**Effective hole mass and lattice thermal conductivity at 300 K of crystals of three elements**

The 10 crystals of three elements in the table are listed with their effective hole mass and lattice thermal conductivity at 300 K. These were obtained from calculations with r2SCAN in VASP 6.6.1. Mean atomic masses are obtained from the formulas, independently of any calculation.

```
crystal	structure	mean atomic mass (u)	hole mass (mₑ)	lattice thermal conductivity at 300 K (W/(m K))
Mg3BeSe4	P-43m	49.7	0.57	20.95
Mg4ZnO5	I4/mmm	24.3	0.84	22.05
Ga2Se2S	Imm2	65.9	1.12	10.18
KIrS2	P-3m1	73.9	0.96	18.57
MgHgS2	I-42d	72.3	0.57	1.28
MgCN2	R-3m	16.1	1.17	27.81
CsZnSb	P-6m2	106.7	0.14	2.38
Ca2MgTe3	P-3m1	81.2	0.37	3.14
ScIn2N3	Immm	52.8	0.45	13.30
NbGaO4	I-4m2	37.8	1.28	7.67
```

The lattice thermal conductivity at 300 K ranges from 1.28 W/(m K) for MgHgS2 to 27.81 W/(m K) for MgCN2. The lattice thermal conductivity at 300 K tends to fall as the mean atomic mass rises. Compare KIrS2 with NbGaO4: the mean atomic mass is 73.9 u and 37.8 u, so KIrS2 has the higher mean atomic mass. The lattice thermal conductivity at 300 K of KIrS2 (18.57 W/(m K)) is nevertheless higher than that of NbGaO4 (7.67 W/(m K)).